The following table holds calculated elastic constant C12 and elastic constant C44 for 7 crystals that contain iron. The calculations used MACE-MPA-0 and were run in MACE.

| crystal | structure | C12 (GPa) | C44 (GPa) |
|---|---|---|---|
| FeMo4Se8 | F-43m | 57.7 | 37.87 |
| Sc2Zn4FeGe2 | I4/mmm | 63.4 | 42.47 |
| ScFeAu2O4 | P-3m1 | 77.3 | 23.30 |
| Fe2SnPb | P-6m2 | 81.9 | 43.95 |
| TaMnFe4 | P-6m2 | 101.3 | 74.48 |
| Fe4Ni | I4/m | 104.1 | 119.79 |
| FeNi3Ir3Ge | P4mm | 170.0 | 112.72 |

- The highest elastic constant C44 in the table belongs to Fe4Ni, the lowest elastic constant C44 to ScFeAu2O4.
- On the whole, a higher elastic constant C44 goes with a higher elastic constant C12.
- FeMo4Se8 and ScFeAu2O4 go against this tendency: FeMo4Se8 has the higher elastic constant C44 of the two (37.87 GPa against 23.30 GPa), yet its elastic constant C12, 57.7 GPa, is lower than that of ScFeAu2O4, 77.3 GPa.